All of the numbers in the following table come from calculations with PBEsol, run in VASP. They give the density of states near the Fermi level and mean nearest-neighbour distance of 18 crystals of three elements.

| crystal | DOS within 0.2 eV of the Fermi level (states/eV per atom) | mean nearest-neighbour distance (Å) |
|---|---|---|
| CoCu4Ag3 (Pmm2) | 0.666 | 2.595 |
| Hg2PF (R3m) | 0.214 | 2.458 |
| HfTaSi (Fmmm) | 0.546 | 2.643 |
| AlAgGe (half-Heusler) | 0.234 | 2.648 |
| Ti2Al2Cu (R3m) | 0.787 | 2.687 |
| Fe2Co3Pt3 (R-3m) | 1.007 | 2.427 |
| Zr2AlSi2 (Immm) | 0.436 | 2.567 |
| Mn3Cr3Pt2 (P-6m2) | 1.020 | 2.427 |
| Zn5CdSb4 (P-42m) | 0.228 | 2.706 |
| InB2Sb3 (Imm2) | 0.129 | 2.367 |
| Hf2TiN3 (I4/mmm) | 0.333 | 2.167 |
| Ga4NiIr3 (Im-3m) | 0.561 | 2.596 |
| CuPdO2 (R-3m) | 0.802 | 1.947 |
| ZrNb4N5 (R-3m) | 0.430 | 2.196 |
| Mg2PtSi (P6_3/mmc) | 0.239 | 2.640 |
| Ti2TaAl5 (P4/mmm) | 0.503 | 2.763 |
| MnAgBr2 (R3m) | 0.502 | 2.509 |
| Cu3AuSn4 (P-3m1) | 0.322 | 2.605 |

Knowing the density of states near the Fermi level of a crystal in this table does not tell us much about its mean nearest-neighbour distance, since the two show no clear relation here. If we sort the table by mean nearest-neighbour distance, Ti2TaAl5 comes out on top with 2.763 Å, and CuPdO2 sits at the bottom with 1.947 Å. Ti2Al2Cu and CuPdO2 are close in density of states near the Fermi level, at 0.787 states/eV per atom and 0.802 states/eV per atom, but they differ clearly in mean nearest-neighbour distance, which is 2.687 Å for Ti2Al2Cu and 1.947 Å for CuPdO2.